## Results on elastic constant C44, Grüneisen parameter and mean nearest-neighbour distance for crystals that contain lithium

Listed here are 10 crystals that contain lithium with their elastic constant C44, Grüneisen parameter and mean nearest-neighbour distance, each obtained from a PET-OMAD-S calculation in UPET 0.3.1.

```
crystal	structure	C44 (GPa)	Grüneisen parameter at 300 K	mean nearest-neighbour distance (Å)
KLiTe	P6_3/mmc	13	1.48	3.0185
LiTlSe2	I-42d	17	0.33	2.5581
LiIn2AgTe4	I-4	19	1.01	2.7430
LiTl	CsCl type	24	1.81	2.9583
LiTlGe	half-Heusler	25	1.64	2.7788
LiMg	CsCl type	28	1.29	2.9518
Li2MgPb	Heusler	35	1.98	2.9166
Li2MgTl	Heusler	37	1.56	2.8882
SrLiP	P6_3/mmc	38	1.03	2.7356
LiAlGe	half-Heusler	48	1.13	2.5790
```

Where the mean nearest-neighbour distance is larger, the Grüneisen parameter is usually larger too. Against this trend, KLiTe has a larger mean nearest-neighbour distance than Li2MgPb (3.0185 Å and 2.9166 Å), but its Grüneisen parameter of 1.48 is smaller than the 1.98 of Li2MgPb. For Grüneisen parameter, the range runs from 0.33 for LiTlSe2 up to 1.98 for Li2MgPb.